Results for density of states near the Fermi level and degree of spin polarisation near the Fermi level of crystals that contain platinum

For 12 crystals that contain platinum, the density of states near the Fermi level and degree of spin polarisation near the Fermi level were calculated with PBEsol in Quantum ESPRESSO 7.5, and the results are collected in the following table. No calculation enters the mean atomic mass, which is fixed by the formula of each crystal.

| crystal | structure | DOS within 0.2 eV of the Fermi level (states/eV per atom) | degree of spin polarisation (%) | mean atomic mass (u) |
|---|---|---|---|---|
| Fe2CoNi3Pt2 | Pmm2 | 0.6 | 44.03 | 92.11 |
| Mn3Zn4Pt | Cmmm | 0.7 | 48.48 | 77.68 |
| Cd6PtRuC2 | P4/mmm | 0.7 | 36.04 | 99.46 |
| CoCuPt2 | R3m | 0.8 | 50.22 | 128.16 |
| Fe3PdPt3 | R3 | 0.9 | 55.96 | 122.74 |
| Co3PdPt2 | P3m1 | 0.9 | 60.98 | 112.23 |
| Co3PdPt3 | R3 | 1.0 | 57.32 | 124.07 |
| Fe4Co2NiPt | Cmmm | 1.0 | 62.17 | 74.38 |
| Co5Ni4Pt | P3m1 | 1.0 | 68.47 | 72.45 |
| MnFe3Pd2Pt2 | Pmmm | 1.1 | 45.38 | 103.18 |
| Co2PdPt | Pmmm | 1.2 | 69.17 | 104.84 |
| FeNi3Pt2 | P4/mmm | 1.3 | 57.86 | 103.68 |

Of all entries, the degree of spin polarisation near the Fermi level of Co2PdPt is the highest, with 69.17 %. The degree of spin polarisation near the Fermi level of Cd6PtRuC2 is the lowest, with 36.04 %. Crystals with a higher density of states near the Fermi level tend to have a higher degree of spin polarisation near the Fermi level as well. The tendency does not hold for MnFe3Pd2Pt2 and Co3PdPt2. Here MnFe3Pd2Pt2 has the higher density of states near the Fermi level (1.1 states/eV per atom, against 0.9 states/eV per atom for Co3PdPt2), but its degree of spin polarisation near the Fermi level, 45.38 %, is lower than the 60.98 % found for Co3PdPt2. A similar exception is presented by FeNi3Pt2 relative to Co5Ni4Pt. The density of states near the Fermi level of FeNi3Pt2 is higher (1.3 states/eV per atom against 1.0 states/eV per atom), while its degree of spin polarisation near the Fermi level is lower, with 57.86 % compared with 68.47 %.